# Crystals that contain calcium: density and volume per atom

The table below lists density and volume per atom for 15 crystals that contain calcium. All values were calculated with PBE+D4 in CP2K 2026.2. Some of these crystals exist only on paper. Calculations like these do not show which ones can be made.

| crystal | structure | density (g/cm³) | volume per atom (Å³) |
|---|---|---|---|
| CaF2 | rutile | 2.62 | 16.473 |
| CaF2 | Pnma | 3.35 | 12.893 |
| Ca4Sb2O | I4/mmm | 3.91 | 25.462 |
| CaGa5 | F-43m | 5.45 | 19.756 |
| CaCdCl4 | P2/m | 3.12 | 26.126 |
| CaCdI4 | P2/m | 4.87 | 37.477 |
| CaAgO2 | Cmme | 5.56 | 13.439 |
| Ca3BiN | Pm-3m | 4.85 | 23.510 |
| CaAlCuAs2 | Pmmm | 3.74 | 24.929 |
| CaCd2P2 | P-3m1 | 4.89 | 22.178 |
| CaAg2H2Cl2 | P4/mmm | 3.77 | 20.686 |
| BaCa2BiN | P4/mmm | 5.27 | 27.739 |
| CsCaF3 | cubic perovskite | 3.97 | 19.228 |
| CaCdF4 | R-3m | 4.57 | 13.844 |
| CaO2 | I4/mmm | 3.24 | 12.325 |

CaAgO2 has the highest density in the table, at 5.56 g/cm³. CaF2 (rutile) has the lowest, at 2.62 g/cm³. There is no clear trend between the density and the volume per atom here. The density of a crystal equals its mean atomic mass over its volume per atom. In units of u and Å³, this ratio times 1.6605 is the density in g/cm³. The density of CaCdI4 is 4.87 g/cm³, close to the 4.89 g/cm³ of CaCd2P2. The volume per atom is not close: 37.477 Å³ for CaCdI4, 22.178 Å³ for CaCd2P2.